The values in the table were not taken from experiment but calculated with LDA in GPAW 26.7.0: they gave the ionisation energy, electron affinity and minimum direct gap of 8 films that contain sulfur. All crystal structures had been relaxed beforehand with PBE.

| crystal | crystal structure | film | ionisation energy (eV) | electron affinity (eV) | minimum direct gap (eV) |
|---|---|---|---|---|---|
| AlInS3(10-10) | R-3 | 5.5 Å | 6.55 | 4.95 | 1.60 |
| PbS(001) | rock salt | 12.0 Å | 4.80 | 3.61 | 1.19 |
| Pb5Se3S2(110) | C2/m | 16.4 Å | 4.78 | 3.92 | 0.86 |
| GaCuS2(110) | I-42d | 7.6 Å | 5.43 | 4.25 | 1.18 |
| CdZnS2(11-20) | P3m1 | 8.0 Å | 6.36 | 4.45 | 1.91 |
| Ge3TeSeS(010) | Cm | 8.0 Å | 5.08 | 4.13 | 1.14 |
| ZnBe3TeSe2S(010) | Cm | 3.8 Å | 5.49 | 3.75 | 2.13 |
| ZnS(10-10) | wurtzite | 10.0 Å | 6.29 | 4.22 | 2.07 |

The table showed a tendency for the electron affinity to be larger in crystals whose ionisation energy was higher. Comparing ZnBe3TeSe2S(010) with Ge3TeSeS(010) gave a counterexample. The ionisation energy of ZnBe3TeSe2S(010), 5.49 eV, was higher than that of Ge3TeSeS(010), 5.08 eV, whereas its electron affinity, 3.75 eV, was smaller than the 4.13 eV found for Ge3TeSeS(010). Of all entries, AlInS3(10-10) had the largest electron affinity (4.95 eV) and PbS(001) the smallest electron affinity (3.61 eV). We split the table into the 3 crystals that contain selenium and the others. The mean electron affinity was 3.93 eV for the first group and 4.30 eV for the second.